Computed values of densities for crystals that contain vanadium

For 18 crystals that contain vanadium, the densities were calculated with PBEsol, using VASP 6.6.1, and are given below. The mean atomic mass was taken from the formula and was not calculated.

```
crystal       structure  mean atomic mass (u)  density (g/cm³)
Ca3NbVO8             Cm                  30.2             3.65
NbV2RuO8           Cmmm                  35.3             5.74
VO2                I4/m                  27.6             3.92
Ti3VO8             Immm                  26.9             4.38
VNi2Pd3SiGe2         Pm                  73.4             9.01
La2VCoO6         P4/mmm                  48.4             7.24
TaNbV4N6           Amm2                  46.8             8.55
Ta2VWSi6Ge2        I4mm                  75.9             8.93
Ti5V3Cr16         P-43m                  51.0             6.70
VCu8             I4/mmm                  62.1             8.80
HfVN2               P-6                  64.4             9.98
TiNbVN3            Imm2                  39.0             6.83
V5Si               Cmmm                  47.1             6.13
HfTaV2Ge2          P4mm                 101.1            10.87
YVAl6              Cmmm                  37.7             3.76
Nb3V               Pmma                  82.4             8.34
Ca2ScVO6           I4/m                  27.2             3.98
V5MoN6            P-6m2                  36.2             6.96
```

- The highest density in the table, 10.87 g/cm³, was found for HfTaV2Ge2. The lowest, 3.65 g/cm³, was found for Ca3NbVO8.
- Where the density was higher, the mean atomic mass was usually higher too.
- The tendency did not hold for Ti3VO8 and Ca3NbVO8. Ti3VO8 had a density of 4.38 g/cm³ and a mean atomic mass of 26.9 u, while Ca3NbVO8 had 3.65 g/cm³ and 30.2 u, so the higher density came with the lower mean atomic mass.
- Although its atoms were heavier, Ca3NbVO8 was the less dense of the two, because they took up more room (13.739 Å³ per atom against 10.188 Å³ for Ti3VO8).
- Of the crystals in the table, 3 contain germanium. Their density averaged 9.60 g/cm³, whereas the others averaged 6.33 g/cm³.